The table below holds the maximum atomic spin moment and degree of spin polarisation near the Fermi level of 9 crystals that contain nitrogen, obtained from LDA calculations performed in SIESTA. Prior relaxation of the structures used r2SCAN. The mean atomic mass requires no calculation, as the formula determines it.

| crystal | max. spin moment of an atom (μB) | mean atomic mass (u) | degree of spin polarisation (%) |
|---|---|---|---|
| Zr4CrN5 (I4/m) | 2.7 | 48.7 | 23.72 |
| Hf2Cr3CN4 (R-3m) | 2.5 | 58.1 | 50.52 |
| Hf4CrN5 (I4/m) | 2.4 | 83.6 | 20.48 |
| V4CrN5 (I4/m) | 2.2 | 32.6 | 29.20 |
| Nb2CrCN2 (Imm2) | 2.2 | 46.3 | 21.86 |
| Ti4CrN5 (I4/m) | 2.0 | 31.3 | 16.76 |
| Mn2N (P-31m) | 1.9 | 41.3 | 9.74 |
| ZrTi2VN4 (C2/m) | 0.7 | 36.7 | 3.45 |
| Ti3VN4 (Pm-3m) | 0.3 | 31.3 | 10.99 |

The largest maximum atomic spin moment belongs to Zr4CrN5 (2.7 μB), the smallest to Ti3VN4 (0.3 μB). A higher degree of spin polarisation near the Fermi level mostly goes with a larger maximum atomic spin moment.

V4CrN5 departs from this trend: its degree of spin polarisation near the Fermi level of 29.20 % exceeds the 20.48 % of Hf4CrN5, yet its maximum atomic spin moment of 2.2 μB is smaller than the 2.4 μB of Hf4CrN5. Along the series Ti4CrN5 2.0 μB, Zr4CrN5 2.7 μB, Hf4CrN5 2.4 μB, where one element moves down its group, the maximum atomic spin moment does not change monotonically. Averaged over the 6 crystals that contain chromium, the maximum atomic spin moment is 2.3 μB. The remaining crystals average 1.0 μB.